Numerical results for crystals that contain germanium: density and formation energy

For 9 crystals that contain germanium, the density and formation energy were calculated with r2SCAN, using VASP, and are listed below.

| crystal | structure | density (g/cm³) | formation energy (eV/atom) |
|---|---|---|---|
| HfGeSnC | P3m1 | 8.11 | 0.426 |
| Mg2Ge2Te3Se2S | Cm | 4.85 | -0.441 |
| Cd3GeS4 | R3m | 5.43 | -0.590 |
| NiPtGe2 | Pmn2_1 | 11.05 | -0.366 |
| Si4GeSn3 | Cmm2 | 4.41 | 0.143 |
| Pd2GePb | Pmn2_1 | 10.91 | -0.357 |
| Zr3WSi5Ge3 | P2 | 6.95 | -0.371 |
| Zr4NiPt3Ge4 | R3m | 9.51 | -1.051 |
| VW3Si7Ge | Cm | 8.97 | -0.278 |

Ordering the crystals by density gives no recognisable order in the formation energy. NiPtGe2 shows the highest density in the table, 11.05 g/cm³. The lowest density, 4.41 g/cm³, belongs to Si4GeSn3.